Below are maximum shift of a host atom, defect formation energy and maximum gap near the Fermi level of 12 hydrogen interstitials, all computed with PBEsol using GPAW.

```
crystal,crystal structure,defect,max. shift of a host atom (Å),defect formation energy (eV),max. gap near the Fermi level (eV)
WO3,ReO3 type,"H interstitial, cell of 33 atoms",0.002,2.37,0.2
SnC,I-4m2,"H interstitial, −1.5% biaxial strain in the (001) plane, cell of 33 atoms",0.590,1.88,0.5
AlP,I-4m2,"H interstitial, −2% biaxial strain in the (001) plane, cell of 33 atoms",0.845,1.87,0.8
Al3AsP2,P3m1,"H interstitial, cell of 25 atoms",0.700,1.81,0.7
Al2AsP,P-4m2,"H interstitial, cell of 33 atoms",1.030,1.81,0.9
Al3As2P,I-4m2,"H interstitial, cell of 31 atoms",1.020,1.78,1.0
Al2PbS4,Cccm,"H interstitial, cell of 29 atoms",0.337,1.76,1.7
Zn2TeS,P3m1,"H interstitial, cell of 37 atoms",0.942,1.55,0.7
Si,diamond,"H interstitial, cell of 33 atoms",0.437,1.41,0.2
Na2MgZnAs2,P-4m2,"H interstitial, −2% biaxial strain in the (001) plane, cell of 25 atoms",0.148,1.26,0.2
NiPtF6,R-3,"H interstitial, cell of 33 atoms",0.268,0.18,0.6
ScAlTeC,R3m,"H interstitial, cell of 29 atoms",0.171,-0.44,0.5
```

A larger maximum shift of a host atom mostly goes with a larger maximum gap near the Fermi level. Compared with the H interstitial in Al2PbS4, the H interstitial in Zn2TeS has a larger maximum shift of a host atom (0.942 Å, 0.337 Å) and still a smaller maximum gap near the Fermi level (0.7 eV, 1.7 eV). The energies given are for neutral defects and for exchange of atoms with the pure elements.